### Calculated density of states near the Fermi level, formation energy and Fermi velocity of crystals that contain sodium

Calculated values (PBE, VASP) of the density of states near the Fermi level, formation energy and Fermi velocity are listed for 9 crystals that contain sodium.

| crystal | structure | DOS within 0.2 eV of the Fermi level (states/eV per atom) | formation energy (eV/atom) | mean Fermi velocity (×10⁵ m/s) |
|---|---|---|---|---|
| NaVSe2 | R-3m | 1.1 | -0.86 | 0.9 |
| NaInPCl | P-6m2 | 1.2 | -0.34 | 1.9 |
| NaSb | Fd-3m | 0.6 | -0.15 | 4.8 |
| NaPdPtSb | P3m1 | 0.5 | -0.18 | 5.0 |
| NaScPd2 | P4/mmm | 0.4 | -0.57 | 5.5 |
| Na2CdPb | F-43m | 0.2 | -0.16 | 6.9 |
| NaLiHg | P-6m2 | 0.5 | -0.19 | 7.0 |
| NaIn | R-3m | 0.5 | -0.06 | 8.9 |
| NaAuHg | P-6m2 | 0.3 | -0.25 | 9.7 |

Density of states near the Fermi level: maximum 1.2 states/eV per atom (NaInPCl), minimum 0.2 states/eV per atom (Na2CdPb). In most cases, the crystal with the higher Fermi velocity has the lower density of states near the Fermi level. An exception: the Fermi velocity of NaLiHg is higher than that of NaScPd2 (7.0 ×10⁵ m/s against 5.5 ×10⁵ m/s), but its density of states near the Fermi level is higher (0.5 states/eV per atom against 0.4 states/eV per atom).